The data cover 11 crystals of three elements. Their longitudinal speed of sound, transverse speed of sound and maximum zone-centre phonon frequency without LO shift were computed in MACE 0.3.16 at the MACE-MPA-0 level.

```
crystal   structure  longitudinal speed of sound (km/s)  transverse speed of sound (km/s)  max. phonon at Γ, no LO shift (cm⁻¹)
MgNiO2        Fd-3m                                 7.9                              4.60                                 515.7
CrCoO3          R32                                 7.0                              3.92                                 557.2
Sc2HfO5      Cmc2_1                                 6.8                              3.58                                 707.7
Ta2NbN3        Imm2                                 6.3                              2.91                                 549.6
TaNb3N4        P3m1                                 5.8                              2.24                                 521.0
Gd2YO2       I4/mmm                                 4.1                              2.19                                 473.0
HfW3Se8          P1                                 3.7                              2.04                                 227.9
Co3PtTe4       P2/m                                 3.8                              1.86                                 198.7
Zn2SeO         P3m1                                 4.2                              1.75                                 489.1
GdPtSn2      P4/mmm                                 3.4                              1.69                                 159.1
PdPt5Ge3       Amm2                                 3.9                              1.45                                 235.8
```

As a rule, a higher maximum zone-centre phonon frequency without LO shift comes with a higher longitudinal speed of sound. The trend is clear but not strict. Sc2HfO5 and MgNiO2 go against this tendency. Sc2HfO5 has the higher maximum zone-centre phonon frequency without LO shift of the two (707.7 cm⁻¹ against 515.7 cm⁻¹). Yet its longitudinal speed of sound is lower (6.8 km/s against 7.9 km/s).